The minimum direct gaps of selected crystals that contain selenium, as calculated

What follows is a table of minimum direct gaps for 10 crystals that contain selenium, computed with the unnamed plane-wave code at the DD-PBE0 level. The calculations start from crystal structures that had previously been relaxed with r2SCAN. Unlike the other columns, the mean atomic mass is not calculated in these runs. It is derived from the formula alone.

| crystal | minimum direct gap (eV) | mean atomic mass (u) |
|---|---|---|
| Ga2Se2S (Imm2) | 2.5 | 65.89 |
| AlGaSe5 (I-4) | 2.3 | 70.22 |
| ZnAlPSe (R3m) | 3.0 | 50.58 |
| Al2Se2S (Imm2) | 3.7 | 48.79 |
| AlAuSe2 (I-42d) | 0.9 | 95.47 |
| ZnBiAsSe (R3m) | 0.7 | 107.06 |
| ZnAlSbSe (R3m) | 0.8 | 73.27 |
| In2Se2S (Imm2) | 1.8 | 83.93 |
| AlCuSe2 (I-42d) | 2.1 | 62.12 |
| ZnInAsSe (R3m) | 0.7 | 83.52 |

In the series Al2Se2S 3.7 eV, Ga2Se2S 2.5 eV, In2Se2S 1.8 eV, where only one element changes as it moves down its group, the minimum direct gap falls at every step. The minimum direct gaps and mean atomic masses in the table broadly move in opposite directions, so that a crystal with a larger minimum direct gap usually has a lower mean atomic mass. One departure from this trend is AlAuSe2: its minimum direct gap of 0.9 eV is larger than that of ZnInAsSe (0.7 eV), yet its mean atomic mass, 95.47 u, is higher than the 83.52 u of ZnInAsSe. Taken together, the 3 crystals in the table that contain sulfur reach a mean minimum direct gap of 2.7 eV, while the others average 1.5 eV.